## Density of states near the Fermi level and work function across films with (110) faces, calculated values

I ran PBEsol calculations in PySCF for 12 films with (110) faces and collected their density of states near the Fermi level and work function in the table below. All structures used here had already been relaxed with PBE.

```
crystal	crystal structure	film	DOS within 0.2 eV of the Fermi level (states/eV per atom)	work function (eV)
Ca(110)	fcc	7.8 Å	1.285	2.47
SmCd(110)	CsCl type	5.5 Å	3.047	2.83
LaPtGe(110)	I4_1md	4.6 Å	0.566	3.09
LaSb2(110)	Cmce	6.7 Å	0.398	3.92
W2MoSi6(110)	C2/m	8.5 Å	0.383	4.73
TaNb(110)	–	9 Å, Nb at the surface	1.204	4.89
AlRu(110)	CsCl type	8.5 Å	0.867	4.92
TaAlRu2(110)	P4/mmm	6.6 Å	0.771	4.93
RuMo(110)	CsCl type	6.6 Å	1.564	4.96
Ta(110)	–	9 Å, Ta at the surface	1.322	5.09
Ag5Te2Se3(110)	–	10 Å, Te at the surface	0.843	5.34
Ag5Se3Br2(110)	–	10 Å, Br at the surface	0.759	5.90
```

Ag5Se3Br2(110) has the largest work function in the table, at 5.90 eV, and Ca(110) the smallest work function, at 2.47 eV. Knowing the density of states near the Fermi level of a crystal in this set tells me little about its work function.